The table lists elastic constant C11 and density for 11 crystals of three elements. All values were calculated with PET-OMAD-S in UPET 0.3.1.

```
crystal               C11 (GPa)  density (g/cm³)
Mg3ZnSe4 (P3m1)              69             3.74
LiCd2Ru (Heusler)           119             8.52
CsYTe2 (R-3m)                49             5.25
Mg3TiB8 (P6/mmm)            468             3.13
ZrCo2Si2 (I4/mmm)           292             6.70
LiCdP (half-Heusler)        102             4.54
ScPd2Sn (Heusler)           148             9.15
CaMoS4 (I4_1/a)              67             3.20
Al2GaP3 (I-4m2)             148             2.95
Li2GaAu (F-43m)              81             8.07
TaAgN2 (R-3m)               370            10.79
```

The density of TaAgN2 is 10.79 g/cm³, the highest here. The density of Al2GaP3 is 2.95 g/cm³, the lowest here. The density does not follow the elastic constant C11 in any clear way in these data.